For 6 films with (010) faces, the work function and maximum atomic spin moment were calculated with r2SCAN, using VASP, and are listed below.

```
crystal        crystal structure    film  work function (eV)  max. spin moment of an atom (μB)
HfTiCrN3(010)               Imm2   8.6 Å                 2.8                               3.4
Fe6Co5Ni(010)               Cmmm  17.8 Å                 4.8                               3.1
Nb2CrCN2(010)               Imm2   6.5 Å                 3.4                               3.1
TiRuO4(010)                 Cmmm  13.2 Å                 6.0                               1.5
HfVO4(010)                  Cmmm  13.2 Å                 5.3                               1.1
InMoO4(010)                 Cmmm   6.8 Å                 5.1                               0.9
```

The maximum atomic spin moment ranges from 0.9 μB for InMoO4(010) to 3.4 μB for HfTiCrN3(010). In most cases, a larger maximum atomic spin moment goes with a smaller work function.

The tendency does not hold for TiRuO4(010) compared with InMoO4(010). Although the maximum atomic spin moment of TiRuO4(010) is larger, at 1.5 μB against 0.9 μB, its work function of 6.0 eV is larger than the 5.1 eV of InMoO4(010). Averaged over the 3 crystals that contain oxygen, the maximum atomic spin moment is 1.2 μB. For the remaining crystals it is 3.2 μB.